The table lists the volume per atom and minimum direct gap of 8 crystals of two elements, calculated with revPBE in ABINIT. Mean atomic masses need no calculation of the kind above. They are read off the chemical formula.

```
crystal	structure	volume per atom (Å³)	minimum direct gap (eV)	mean atomic mass (u)
ZrO2	P4_2/nmc	11.779	4.15	41.07
SnO2	Fd-3m	29.788	1.28	50.24
TiO2	fluorite	9.523	1.83	26.62
InP	wurtzite	27.141	0.45	72.90
HfO2	P4_2/nmc	11.469	4.78	70.16
ZnSe	zinc blende	24.252	1.16	72.18
SiO2	I4_1/amd	8.874	6.46	20.03
GaP	wurtzite	21.296	1.30	50.35
```

- SnO2 has the largest volume per atom in the table, 29.788 Å³, and SiO2 has the smallest volume per atom, 8.874 Å³.
- Compared pair by pair, the crystal whose volume per atom is larger usually has the smaller minimum direct gap.
- ZrO2 and TiO2 go against this tendency. ZrO2 has the larger volume per atom (11.779 Å³ against 9.523 Å³), yet its minimum direct gap is larger: 4.15 eV against 1.83 eV.
- For the 5 entries that contain oxygen, the mean volume per atom comes to 14.287 Å³. The other entries average 24.230 Å³.

revPBE usually gives volumes slightly larger than measured, and so densities slightly too low.